A table of gap between filled and empty levels and change in volume per atom for yttrium-doped crystals

To get a feel for how such data can be read, we start from a table of 10 yttrium-doped crystals. Their gap between filled and empty levels and change in volume per atom were calculated with PBEsol in VASP.

\begin{tabular}{lrrrr}
\hline
crystal & crystal structure & defect & gap between filled and empty levels (eV) & change in volume (\%) \\
\hline
SnO2 & P4\_2/mnm & Y-doped, cell of 24 atoms & 0.000 & 3.37 \\
InCuSe2 & I-42d & Y-doped, cell of 32 atoms & 0.000 & 0.85 \\
Mg3Zn5O8 & P3m1 & Y-doped, cell of 48 atoms & 0.000 & 2.11 \\
ZrO2 & Pca2\_1 & Y-doped, cell of 24 atoms & 0.000 & 2.37 \\
ZrHfGe2O8 & P422 & Y-doped, cell of 48 atoms & 0.000 & 1.41 \\
Ba2H3NO6 & P-62m & Y-doped, cell of 24 atoms & 0.055 & -9.67 \\
LuScB2S6 & R-3 & Y-doped, cell of 40 atoms & 1.574 & 0.60 \\
LaCuO2 & R-3m & Y-doped, cell of 32 atoms & 2.362 & -1.89 \\
La2TaNbO8 & P2 & Y-doped, cell of 24 atoms & 3.501 & -2.67 \\
LuPO4 & I4\_1/amd & Y-doped, cell of 36 atoms & 5.946 & 0.57 \\
\hline
\end{tabular}

There is a clear inverse trend between the change in volume per atom and the gap between filled and empty levels. On the whole, the crystals with a larger change in volume per atom show a smaller gap between filled and empty levels. The comparison of Y-doped LuPO4 with Y-doped Ba2H3NO6 goes against the trend. Although Y-doped LuPO4 has the larger change in volume per atom of the two, 0.57 % rather than -9.67 %, its gap between filled and empty levels is larger: 5.946 eV against 0.055 eV.